**Crystals that contain scandium: calculated formation energy and mean nearest-neighbour distance**

Calculations with MACE at the MACE-MPA-0 level supply the formation energy and mean nearest-neighbour distance of the 19 crystals that contain scandium assembled in the table. Only the mean atomic mass is independent of the calculations, being determined by the formula alone.

| crystal | formation energy (eV/atom) | mean atomic mass (u) | mean nearest-neighbour distance (Å) |
|---|---|---|---|
| ScNb (WC type) | 0.19 | 69 | 3.043 |
| ScTaGe4 (F222) | -0.35 | 86 | 2.707 |
| ScCo4Si (P-6m2) | -0.35 | 51 | 2.425 |
| ScIn3N4 (P-43m) | -0.36 | 56 | 2.140 |
| Sc3InB (Pm-3m) | -0.42 | 52 | 2.518 |
| ScInN2 (I4_1/amd) | -0.82 | 47 | 2.251 |
| ScGaN2O8 (P-4) | -1.04 | 23 | 1.478 |
| Y6ScBN8 (P2/m) | -1.21 | 44 | 2.274 |
| RbScPBr (R3m) | -1.28 | 60 | 2.890 |
| YSc2AlN4 (R-3m) | -1.60 | 33 | 2.239 |
| Sc5GaN6 (C2/m) | -1.61 | 32 | 2.222 |
| KScTi2O6 (I-42m) | -2.99 | 28 | 2.054 |
| Sc2TiGeO7 (Cm) | -3.09 | 29 | 1.852 |
| SrSc2B2O7 (R32) | -3.14 | 26 | 1.610 |
| Y2ScGaO6 (R3) | -3.18 | 39 | 2.105 |
| KScHf2O6 (Pmm2) | -3.27 | 54 | 2.079 |
| LaSc2AlO6 (R32) | -3.33 | 35 | 1.969 |
| LaScSi2O7 (C2) | -3.35 | 32 | 1.748 |
| ScTaO4 (I-4m2) | -3.37 | 48 | 2.006 |

Taken together, the entries show the mean nearest-neighbour distance growing with the formation energy in most cases, so that a higher formation energy mostly goes with a larger mean nearest-neighbour distance. One departure from the trend concerns ScGaN2O8 and Y2ScGaO6. Although the formation energy of ScGaN2O8 is higher, at -1.04 eV/atom compared with -3.18 eV/atom, its mean nearest-neighbour distance is smaller, 1.478 Å against 2.105 Å.

Those 9 crystals in the table that contain oxygen show a mean formation energy of -2.97 eV/atom, the rest one of -0.78 eV/atom. The highest formation energy in the set belongs to ScNb (0.19 eV/atom), and the lowest to ScTaO4 (-3.37 eV/atom).